**Computed distance to the site's neighbours and change in volume per atom for a set of point defects in crystals that contain selenium**

The table below lists the distance to the site's neighbours and change in volume per atom of 12 point defects in crystals that contain selenium, all calculated with r2SCAN in VASP.

| crystal | crystal structure | defect | mean distance to neighbours (Å) | change in volume (%) |
|---|---|---|---|---|
| Zn3TeSeS | P3m1 | I-doped, cell of 36 atoms | 2.82 | 3.268 |
| MgCd2Te2Se | P3m1 | I-doped, cell of 24 atoms | 3.05 | 2.460 |
| PbSe | rock salt | I-doped, cell of 32 atoms | 3.29 | 1.800 |
| Cd4Hg2Se5S | P3m1 | Cl-doped, cell of 36 atoms | 2.91 | 1.296 |
| Cd3Hg3TeSe5 | P3m1 | 16.7% In | 2.84 | 1.123 |
| LiGa2CuSe4 | I-4 | Si-doped, cell of 32 atoms | 2.45 | 0.624 |
| Sn4Se3S5 | R3m | 25% Sb | 2.70 | 0.379 |
| InHgAsSe | R3m | Cd-doped, cell of 28 atoms | 2.64 | -0.236 |
| CaSe | rock salt | Cu-doped, cell of 32 atoms | 2.84 | -0.285 |
| Mg2Cd4Se3S3 | P-3m1 | 25% Ag | 2.74 | -1.483 |
| SnSe2O6 | Pa-3 | Al-doped, cell of 36 atoms | 1.89 | -3.409 |
| Cd4SeS3 | P3m1 | 25% Au | 2.48 | -3.525 |

In these crystals, a larger change in volume per atom generally goes along with a larger distance to the site's neighbours. A counterexample is provided by Si-doped LiGa2CuSe4, whose change in volume per atom of 0.624 % is larger than the -1.483 % of Mg2Cd4Se3S3 with 25% Ag, while its distance to the site's neighbours of 2.45 Å is smaller than that of Mg2Cd4Se3S3 with 25% Ag, which is 2.74 Å.